### Density, mean nearest-neighbour distance and minimum direct gap of crystals of space group R3m

The table lists the density, mean nearest-neighbour distance and minimum direct gap of 9 crystals of space group R3m, all calculated with LDA in SIESTA.

```json
[
  {"crystal": "Ga3In2N5", "density (g/cm³)": 6.6, "mean nearest-neighbour distance (Å)": 1.9678, "minimum direct gap (eV)": 0.513},
  {"crystal": "AlGaIn2N4", "density (g/cm³)": 6.1, "mean nearest-neighbour distance (Å)": 1.9774, "minimum direct gap (eV)": 0.539},
  {"crystal": "AlIn4N5", "density (g/cm³)": 6.5, "mean nearest-neighbour distance (Å)": 2.0630, "minimum direct gap (eV)": 0.171},
  {"crystal": "BaHfN2", "density (g/cm³)": 7.6, "mean nearest-neighbour distance (Å)": 2.1139, "minimum direct gap (eV)": 2.258},
  {"crystal": "MgZn2S3", "density (g/cm³)": 3.5, "mean nearest-neighbour distance (Å)": 2.3329, "minimum direct gap (eV)": 2.522},
  {"crystal": "Zn8Se5S3", "density (g/cm³)": 5.1, "mean nearest-neighbour distance (Å)": 2.3461, "minimum direct gap (eV)": 1.496},
  {"crystal": "GaAlP2", "density (g/cm³)": 3.3, "mean nearest-neighbour distance (Å)": 2.3543, "minimum direct gap (eV)": 1.843},
  {"crystal": "Ga5As3P2", "density (g/cm³)": 4.9, "mean nearest-neighbour distance (Å)": 2.3844, "minimum direct gap (eV)": 0.934},
  {"crystal": "Si3Ge5", "density (g/cm³)": 4.3, "mean nearest-neighbour distance (Å)": 2.3975, "minimum direct gap (eV)": 0.651}
]
```

The density spans from 3.3 g/cm³ for GaAlP2 to 7.6 g/cm³ for BaHfN2. The density and the mean nearest-neighbour distance tend to move in opposite directions. Where the density is higher, the mean nearest-neighbour distance is mostly smaller. An exception appears between BaHfN2 (density 7.6 g/cm³, mean nearest-neighbour distance 2.1139 Å) and AlGaIn2N4 (density 6.1 g/cm³, mean nearest-neighbour distance 1.9774 Å). The density is higher for BaHfN2, but its mean nearest-neighbour distance is larger. Among the 4 crystals that contain nitrogen, the density averages 6.7 g/cm³. Outside this group the average is 4.2 g/cm³.